The table below lists the density of states near the Fermi level and minimum optical phonon frequency of 17 crystals that contain aluminium, all calculated with PBEsol in VASP.

| crystal | structure | DOS within 0.2 eV of the Fermi level (states/eV per atom) | min. optical phonon at Γ (cm⁻¹) |
|---|---|---|---|
| AlIn2SbN2 | Imm2 | 0.268 | 66 |
| NbAl6W | Cmmm | 0.386 | 75 |
| Al2CuIr | P-6m2 | 0.552 | 84 |
| SrMg2AlIn | I4mm | 0.551 | 92 |
| AlCuAg2 | P4/mmm | 0.285 | 96 |
| AlCuPt2 | P4/mmm | 0.192 | 99 |
| AlAg | Fd-3m | 0.456 | 110 |
| AlRh2 | I4/mmm | 1.158 | 124 |
| Mn2AlAu | Pmmm | 0.812 | 128 |
| NbAl2Ru | I-4m2 | 0.537 | 140 |
| Al4PN3 | Amm2 | 0.074 | 145 |
| AlBAsN | R3m | 0.148 | 151 |
| MnAlCu2 | Heusler | 0.340 | 158 |
| CaAl2 | cubic Laves | 0.455 | 184 |
| Al3CoNiRu | P3m1 | 0.462 | 190 |
| AlCu2 | I4/mmm | 0.235 | 197 |
| TiAlC2 | R-3m | 0.444 | 225 |

In this set, AlRh2 has the highest density of states near the Fermi level, 1.158 states/eV per atom, and Al4PN3 the lowest, 0.074 states/eV per atom. Density of states near the Fermi level and minimum optical phonon frequency don't seem to be connected in any obvious way here. The mean density of states near the Fermi level is 0.163 states/eV per atom for the 3 crystals that contain nitrogen and 0.490 states/eV per atom for all the others. Compare AlAg and CaAl2. Their density of states near the Fermi level is almost equal, 0.456 states/eV per atom and 0.455 states/eV per atom, while the minimum optical phonon frequency is 110 cm⁻¹ for AlAg and 184 cm⁻¹ for CaAl2.